Change in volume per atom and distance to the site's neighbours across point defects in crystals that contain selenium

We calculated change in volume per atom and distance to the site's neighbours for 6 point defects in crystals that contain selenium with PBEsol, using the unnamed plane-wave code. The table gives the results.

| crystal | crystal structure | defect | change in volume (%) | mean distance to neighbours (Å) |
|---|---|---|---|---|
| Cu2ZnSnSe4 | I-42m | 6.25% Ge | -0.1 | 2.46 |
| In2Cu2SeS3 | C2 | Ni-doped, cell of 32 atoms | -0.4 | 2.24 |
| HfSiSe | P4/nmm | Br-doped, −1% biaxial strain in the (001) plane, cell of 48 atoms | 0.4 | 2.76 |
| In2Se3 | P6_1 | Cd-doped, cell of 30 atoms | -1.2 | 2.75 |
| KLiSe | P4/nmm | Cd-doped, cell of 48 atoms | 2.1 | 2.81 |
| HgSe | zinc blende | 3.7% Al | -0.3 | 2.45 |

The distance to the site's neighbours ranges from 2.24 Å for Ni-doped In2Cu2SeS3 to 2.81 Å for Cd-doped KLiSe. In most cases, the distance to the site's neighbours increases as the change in volume per atom does. An exception: the change in volume per atom of HgSe with 3.7% Al is larger than that of Cd-doped In2Se3 (-0.3 % against -1.2 %), whereas its distance to the site's neighbours is smaller (2.45 Å against 2.75 Å).